This table holds Fermi velocity and density of states near the Fermi level for 8 crystals of space group C2/m. The calculations used WC as implemented in FLEUR MaX-R8.1. The structures were relaxed beforehand with PBEsol. Unlike the other columns, the mean atomic mass follows directly from the formula.

<table>
<tr><th>crystal</th><th>mean Fermi velocity (×10⁵ m/s)</th><th>DOS within 0.2 eV of the Fermi level (states/eV per atom)</th><th>mean atomic mass (u)</th></tr>
<tr><td>MnFeCo2</td><td>2.55</td><td>1.23</td><td>57</td></tr>
<tr><td>FeNi3</td><td>2.56</td><td>1.17</td><td>58</td></tr>
<tr><td>NiCu3</td><td>5.06</td><td>0.52</td><td>62</td></tr>
<tr><td>GaIn</td><td>13.89</td><td>0.41</td><td>92</td></tr>
<tr><td>Fe2PdPt</td><td>3.56</td><td>0.82</td><td>103</td></tr>
<tr><td>Co2PdPt</td><td>3.21</td><td>1.07</td><td>105</td></tr>
<tr><td>InAg</td><td>12.12</td><td>0.32</td><td>111</td></tr>
<tr><td>Au</td><td>12.57</td><td>0.29</td><td>197</td></tr>
</table>

Of all crystals here, MnFeCo2 has the highest density of states near the Fermi level (1.23 states/eV per atom) and Au the lowest density of states near the Fermi level (0.29 states/eV per atom). A higher Fermi velocity tends to go with a lower density of states near the Fermi level. Compare GaIn and InAg. GaIn has a higher Fermi velocity (13.89 ×10⁵ m/s, against 12.12 ×10⁵ m/s for InAg), but a higher density of states near the Fermi level (0.41 states/eV per atom, against 0.32 states/eV per atom).